**Crystals that contain tin, calculated mean nearest-neighbour distance, density and formation energy**

For 19 crystals that contain tin, the mean nearest-neighbour distance, density and formation energy were calculated with PBEsol, using SIESTA. The values are given in the table below. It should be noted that the mean atomic mass is taken from the formula rather than from the calculations.

```
crystal	mean nearest-neighbour distance (Å)	density (g/cm³)	formation energy (eV/atom)	mean atomic mass (u)
Si5GeSn2 (Pm)	2.44	3.9	0.1339	56
CdSnS2 (R3m)	2.58	4.3	-0.4515	74
SiSn (wurtzite)	2.60	4.5	0.1500	73
Ge3Sn (P-3m1)	2.52	5.3	0.0496	84
GaAuSnS4 (I-4)	2.36	5.3	-0.3879	73
SrAl2SnO6 (R32)	1.97	5.6	-2.6103	36
MgCuSn (half-Heusler)	2.68	5.8	-0.1322	69
Sc2Co2SiSn (Fmm2)	2.52	6.3	-0.3412	59
CdSnSbBr (Pmmn)	3.03	6.5	-0.2770	108
In3Sn (Cmmm)	3.30	7.3	-0.0037	116
SrCaNi8Sn4 (I422)	2.58	7.7	-0.3231	77
LiRuSn4 (I4/mcm)	2.80	7.8	-0.2859	97
La3Ag3AuSn4 (Cm)	2.90	8.7	-0.6508	128
GaCu6Sn (Pmm2)	2.56	9.1	-0.0436	71
CuPd5Sn6 (P-3m1)	2.70	9.2	-0.3988	109
In2Au2SnSb (P-4m2)	2.88	9.7	-0.0957	144
CoNi3Ag2Sn2 (Pm)	2.59	10.0	0.0902	86
Ni3Sn2Bi2 (Cm)	2.63	10.3	-0.0314	119
HgSnPb2 (Cm)	3.16	11.2	-0.0281	183
```

As a rule, the crystals with the higher mean atomic mass are also those with the higher density. CdSnS2 and Sc2Co2SiSn run against this tendency. Although CdSnS2 has the higher mean atomic mass (74 u, compared with 59 u for Sc2Co2SiSn), its density of 4.3 g/cm³ is lower than the 6.3 g/cm³ of Sc2Co2SiSn. Of the two crystals, CdSnS2 has the heavier atoms and is nevertheless the less dense. The cause is the volume per atom, 28.358 Å³ for CdSnS2 and 15.696 Å³ for Sc2Co2SiSn, which enters the density directly as the denominator of mass over volume per atom. The lowest density is obtained for Si5GeSn2, with 3.9 g/cm³, and the highest for HgSnPb2, with 11.2 g/cm³. Averaged over the 3 crystals that contain silicon, the density is 4.9 g/cm³, and averaged over the others, 7.7 g/cm³.